## Results for crystals of space group P3m1: mean nearest-neighbour distance and density

Calculations with r2SCAN+D3(BJ)-ATM in the unnamed plane-wave code gave the mean nearest-neighbour distance and density of the 10 crystals of space group P3m1 listed here. The mean atomic mass required no calculation. It was determined from the formula of each crystal.

\begin{tabular}{lrrr}
\hline
crystal & mean nearest-neighbour distance (Å) & density (g/cm³) & mean atomic mass (u) \\
\hline
SiC & 1.880 & 3.2 & 20.0 \\
AlBPN & 1.768 & 3.0 & 20.7 \\
GaBPN & 1.774 & 4.5 & 31.4 \\
Al3InN4 & 1.906 & 4.5 & 31.5 \\
AlGa3P2N2 & 2.045 & 4.4 & 40.8 \\
InBPN & 1.816 & 5.1 & 42.7 \\
SiGe4Sn & 2.454 & 5.0 & 72.9 \\
Ga3InTeSeS2 & 2.495 & 4.8 & 74.3 \\
Zn4TeSe3 & 2.466 & 5.4 & 78.3 \\
Ta2CN & 2.033 & 12.0 & 97.0 \\
\hline
\end{tabular}

A larger mean nearest-neighbour distance generally went together with a higher mean atomic mass. SiC was an exception when compared with GaBPN. Its mean nearest-neighbour distance was larger, 1.880 Å against 1.774 Å, and yet its mean atomic mass was lower, 20.0 u against 31.4 u.

The comparison of Al3InN4 with InBPN gave another exception. Al3InN4 had the larger mean nearest-neighbour distance, at 1.906 Å against 1.816 Å, and yet its mean atomic mass was lower, at 31.5 u against 42.7 u. The calculated mean nearest-neighbour distance was largest for Ga3InTeSeS2 (2.495 Å) and smallest for AlBPN (1.768 Å). AlGa3P2N2 and Ta2CN had nearly the same mean nearest-neighbour distance (2.045 Å and 2.033 Å), but their mean atomic mass differed clearly (40.8 u against 97.0 u).

Calculations of this kind did not show whether all of these crystals can be made, and some exist only on paper.